### Calculated defect formation energy and maximum shift of a host atom for point defects in crystals that contain germanium

The table below lists defect formation energy and maximum shift of a host atom for 15 point defects in crystals that contain germanium. These are calculated values, obtained with PET-OMAD-S using UPET.

| crystal | crystal structure | defect | defect formation energy (eV) | max. shift of a host atom (Å) |
|---|---|---|---|---|
| Si4Ge2SnC3 | P3m1 | Si-on-Ge antisite (site 2 of 2), cell of 30 atoms | −0.22 | 0.032 |
| SnGeSiC | P3m1 | Si-on-Ge antisite, cell of 36 atoms | −0.04 | 0.035 |
| Si2Ge3Sn | P3m1 | Sn-on-Si antisite (site 1 of 2), cell of 24 atoms | 0.09 | 0.235 |
| Ba5Ge3 | P4/ncc | Ge vacancy (next to 1 Ge), cell of 31 atoms | 0.22 | 0.199 |
| Si5Ge2C | I-4 | Li interstitial, cell of 33 atoms | 0.29 | 0.140 |
| SiGeSe2S2 | C2 | Ge-on-Si antisite, cell of 30 atoms | 0.79 | 0.094 |
| Ru4Si3Ge | R3 | Ge-on-Si antisite, cell of 32 atoms | 0.80 | 0.060 |
| MgGeSbN | P3m1 | N interstitial, cell of 37 atoms | 1.04 | 0.624 |
| GeSb2Te2Se2 | – | Ge-on-Se antisite (next to 3 Sb), sheet, cell of 28 atoms | 1.16 | 0.235 |
| Si3Ge3C | Cm | Si vacancy (site 6 of 6), cell of 27 atoms | 1.78 | 0.692 |
| Si3Ge4Sn | Amm2 | Sn vacancy, cell of 31 atoms | 1.81 | 0.664 |
| Si3Ge13 | Cm | Ge vacancy (site 12 of 13), cell of 31 atoms | 2.22 | 1.952 |
| Si5GeSn2 | Pm | Si interstitial, cell of 33 atoms | 2.44 | 0.731 |
| Si7Ge | P3m1 | Si vacancy (site 3 of 7), cell of 31 atoms | 2.86 | 0.668 |
| SiGe2 | F222 | Ge vacancy (next to 4 Si), −1% biaxial strain in the (110) plane, cell of 29 atoms | 2.94 | 0.547 |

On the whole, the maximum shift of a host atom rises along with the defect formation energy: where the defect formation energy is higher, the maximum shift of a host atom is usually larger too. An example that does not fit is the Ge-on-Si antisite in Ru4Si3Ge against the Sn-on-Si antisite in Si2Ge3Sn: 0.80 eV against 0.09 eV in defect formation energy, but 0.060 Å against 0.235 Å in maximum shift of a host atom, so the maximum shift of a host atom of the Ge-on-Si antisite in Ru4Si3Ge is smaller. Another exception shows up when the Ge vacancy in SiGe2 is compared with the Si vacancy in Si3Ge3C. The defect formation energy of the Ge vacancy in SiGe2 is higher, 2.94 eV against 1.78 eV, yet its maximum shift of a host atom is smaller: 0.547 Å for the Ge vacancy in SiGe2 and 0.692 Å for the Si vacancy in Si3Ge3C. The mean defect formation energy is 0.45 eV for the 4 crystals that contain carbon and 1.49 eV for all the others. Of all the entries, the Ge vacancy in SiGe2 comes out with the highest defect formation energy (2.94 eV) and the Si-on-Ge antisite in Si4Ge2SnC3 with the lowest (−0.22 eV).

The defects are neutral, and their energies are for atoms exchanged with the pure elements.